Degree of spin polarisation near the Fermi level and density of states near the Fermi level: results for crystals of three elements

For 14 crystals of three elements, we calculated degree of spin polarisation near the Fermi level and density of states near the Fermi level with r2SCAN+rVV10 in the unnamed plane-wave code. The results are in the table. The structures were relaxed beforehand with PBEsol.

```
crystal    structure  degree of spin polarisation (%)  DOS within 0.2 eV of the Fermi level (states/eV per atom)
Co4Si3Ge          Pm                              1.4                                                       0.26
CaCo2P2       I4/mmm                             22.8                                                       0.45
AlCoCu2         R-3m                             36.3                                                       0.48
AlCoAg2         R-3m                             43.8                                                       0.49
MgMnGe        P4/nmm                             16.5                                                       0.50
Co3Au3Sn2       R-3m                             48.0                                                       0.52
Co3Cu3Sn2        R3m                             45.6                                                       0.52
VBiSe4          Cmmm                             35.0                                                       0.64
CrReTe6         P4/m                              0.2                                                       0.72
LaMnAs        P4/nmm                             73.2                                                       0.75
CoAgMo6         Pm-3                             14.5                                                       0.80
Co2Ni2Cu        R-3m                             70.1                                                       0.90
HoOs2Ge2      I4/mmm                             38.6                                                       0.97
CoNiRu        P2_1/m                             12.1                                                       1.04
```

The highest density of states near the Fermi level is found for CoNiRu (1.04 states/eV per atom), the lowest density of states near the Fermi level for Co4Si3Ge (0.26 states/eV per atom). The degree of spin polarisation near the Fermi level and the density of states near the Fermi level show no clear relation in this table.